## Table of band gaps for crystals of space group P1

Here are band gaps for 9 crystals of space group P1. The calculations used HSE06 and were carried out in the unnamed plane-wave code. Before these calculations, all structures had been relaxed with PBEsol. Mean atomic masses were not calculated by the method. They are taken from the formula.

```
crystal        band gap (eV)  mean atomic mass (u)
Ge6Se7S5               2.744                 63.83
YAl6GaIn4N12           2.807                 39.50
Ga2InSb3As2P4          0.000                 74.44
LuScSiGeO7             6.415                 39.33
Sc3AlGa4O12            4.928                 31.64
ScAlGa2O6              4.894                 30.74
Ge2Se3S                2.576                 69.04
In4B2As3P3             0.840                 66.55
Al2GaInS5O             2.500                 41.48
```

The band gap ranges from 0.000 eV for Ga2InSb3As2P4 to 6.415 eV for LuScSiGeO7. Crystals with a larger band gap mostly have a lower mean atomic mass. Compare LuScSiGeO7 with ScAlGa2O6. The band gap of LuScSiGeO7, 6.415 eV, is larger than the 4.894 eV of ScAlGa2O6. The mean atomic mass of LuScSiGeO7, 39.33 u, is higher than the 30.74 u of ScAlGa2O6. This goes against the tendency. For the 3 crystals that contain scandium, the band gap averages 5.412 eV. For all others it averages 1.911 eV.